We list 13 crystals that contain gallium in the table below. Each row shows the elastic constant C13, volume per atom, Poisson's ratio and transverse speed of sound of one crystal. These values were computed with r2SCAN in VASP 6.6.1.

```
crystal           C13 (GPa)  volume per atom (Å³)  Poisson's ratio  transverse speed of sound (km/s)
Ga2HgTe4 (I-42m)         21                  32.4            0.283                             1.622
GaInSb2 (P3m1)           21                  32.1            0.261                             2.168
Al3GaSbAs3 (R3m)         33                  24.4            0.249                             3.132
GaBP2 (P3m1)             36                  15.8            0.196                             4.740
GaAgTe2 (P-4m2)          39                  30.7            0.337                             1.702
GaAgTe2 (I-42d)          39                  30.7            0.323                             1.789
Ga2GeSe (I-42d)          42                  23.8            0.251                             2.655
GaAlP2 (R3m)             43                  20.7            0.245                             4.132
GaAgSe2 (P-4m2)          50                  24.8            0.358                             1.808
GaInP2 (P-4m2)           58                  22.9            0.262                             3.122
Ga3As2N (I-4m2)          67                  18.4            0.263                             3.066
Ga4SbN3 (P6_3mc)         81                  15.0            0.306                             2.923
YGaN2 (P3m1)            104                  14.8            0.362                             2.793
```

As a rule, a higher Poisson's ratio goes with a lower transverse speed of sound in this table. YGaN2 and Ga2HgTe4 form an exception. YGaN2 has the higher Poisson's ratio of the two, with 0.362 against 0.283. Its transverse speed of sound, however, is higher, with 2.793 km/s against 1.622 km/s.